Let's look at 9 crystals of space group I-4. We use VASP with LDA to calculate their transverse speed of sound, lattice parameter a and band gap, and the table sums them up.

| crystal | transverse speed of sound (km/s) | a (Å) | band gap (eV) |
|---|---|---|---|
| InPS4 | 2.1 | 5.516 | 2.16 |
| YInAg2S4 | 1.4 | 5.686 | 1.31 |
| MgZnGe2As4 | 2.6 | 5.745 | 0.34 |
| Ga4Sb2AsP | 2.7 | 5.783 | 0.56 |
| Al4Sb2AsP | 3.1 | 5.839 | 1.06 |
| YInAg2Se4 | 1.1 | 5.963 | 0.94 |
| In4Sb2AsP | 2.1 | 6.204 | 0.00 |
| GaInAg2Te4 | 1.7 | 6.277 | 0.19 |
| BiPS4 | 1.5 | 6.311 | 0.81 |

Of all these crystals, YInAg2Se4 shows the lowest transverse speed of sound at 1.1 km/s, while Al4Sb2AsP reaches 3.1 km/s, the highest transverse speed of sound here. Knowing the lattice parameter a of a crystal here tells us little about its transverse speed of sound. The 4 crystals that contain arsenic have a mean transverse speed of sound of 2.6 km/s, and the others have one of 1.6 km/s.